### Computed band gaps for a set of crystals that contain lithium

We calculated the band gaps of 12 crystals that contain lithium with HSE06@PBE, using GPAW 26.7.0, and collect the results in the table below. The geometries underlying these results were relaxed with r2SCAN in a preceding step. The mean atomic mass is determined by the composition and is therefore not an outcome of the calculations.

```
crystal,structure,mean atomic mass (u),band gap (eV)
Li2O,antifluorite,10,6.7
Li7NbO6,R3,17,5.8
LiNO3,R-3c,14,5.2
NaLi3H4,Pmmm,6,4.4
Li2S,antifluorite,15,4.3
Li2MoGeO6,R-3,28,4.0
Li2Se,antifluorite,31,3.8
NaLiSiH6,F-43m,7,2.6
CaLiP,P-62m,26,2.4
LiMgAs,half-Heusler,35,2.0
Sr2LiReO6,P4/mmm,46,1.6
Li6BiSb,R-3m,47,1.0
```

In general, the mean atomic mass decreases as the band gap increases, so that a larger band gap mostly goes with a lower mean atomic mass. Comparing Li7NbO6 and NaLiSiH6 shows a deviation from this behaviour, since Li7NbO6 combines a larger band gap (5.8 eV against 2.6 eV) with a mean atomic mass that is higher (17 u against 7 u). The 5 crystals that contain oxygen have a mean band gap of 4.7 eV, compared with 2.9 eV for the remaining crystals.